The shear modulus, transverse speed of sound and volume per atom of crystals of space group Fdd2

Calculations with PET-OMat-S, performed in UPET 0.3.1, provide the shear modulus, transverse speed of sound and volume per atom of 10 crystals of space group Fdd2, which are shown in the table. The mean atomic mass needs no calculation, since it is determined by the formula of each crystal.

| crystal | mean atomic mass (u) | shear modulus (GPa) | transverse speed of sound (km/s) | volume per atom (Å³) |
|---|---|---|---|---|
| NbVN2 | 43 | 219.6 | 5.530 | 9.9 |
| Al2O3 | 20 | 113.1 | 5.360 | 8.6 |
| Nb3AsP2 | 69 | 98.3 | 3.783 | 16.7 |
| MoSiGe | 66 | 86.8 | 3.402 | 14.5 |
| WSiGe | 95 | 75.9 | 2.647 | 14.5 |
| In2O3 | 56 | 53.4 | 2.721 | 12.8 |
| Au2O3 | 88 | 38.4 | 1.904 | 13.8 |
| Eu2AlPd2 | 109 | 23.5 | 1.742 | 23.3 |
| Ca2AlPd2 | 64 | 23.5 | 2.223 | 22.4 |
| Sr3As2 | 83 | 12.2 | 1.827 | 37.5 |

The shear modulus and the transverse speed of sound tend to rise together: most crystals with a higher shear modulus also have a higher transverse speed of sound. The comparison of WSiGe with In2O3 runs against this pattern. Although WSiGe has a higher shear modulus (75.9 GPa versus 53.4 GPa), its transverse speed of sound of 2.647 km/s is lower than that of In2O3 (2.721 km/s). The shear modulus ranges from 12.2 GPa for Sr3As2 to 219.6 GPa for NbVN2.